**Crystals of space group Im-3m: formation energy and volume per atom**

The table below lists the formation energy and volume per atom of 9 crystals of space group Im-3m, calculated with PBE in VASP. The mean atomic mass is not a result of the calculations but follows directly from the formula.

| crystal | formation energy (eV/atom) | mean atomic mass (u) | volume per atom (Å³) |
|---|---|---|---|
| HfGa4 | 0.12 | 91 | 24.74 |
| Lu3ScAg4 | -0.33 | 125 | 22.02 |
| Y4Ga12Fe | -0.54 | 73 | 18.76 |
| ScZn3Ag4 | -0.03 | 84 | 17.39 |
| Nd3Al2Ni6 | -0.45 | 76 | 16.96 |
| Ti5W3 | 0.07 | 99 | 16.22 |
| Sc4Al6Ni6Ru | -0.60 | 47 | 14.90 |
| Mn4Co6IrSi6 | -0.41 | 55 | 12.20 |
| Fe7Co | -0.02 | 56 | 11.47 |

At 24.74 Å³, the volume per atom of HfGa4 is the largest in the table, while Fe7Co has the smallest, 11.47 Å³. In general, a higher mean atomic mass goes with a larger volume per atom in this table, though not in every case. For Ti5W3 and Y4Ga12Fe, the tendency is reversed. Although Ti5W3 has the higher mean atomic mass (99 u against 73 u), its volume per atom of 16.22 Å³ is smaller than that of Y4Ga12Fe, 18.76 Å³.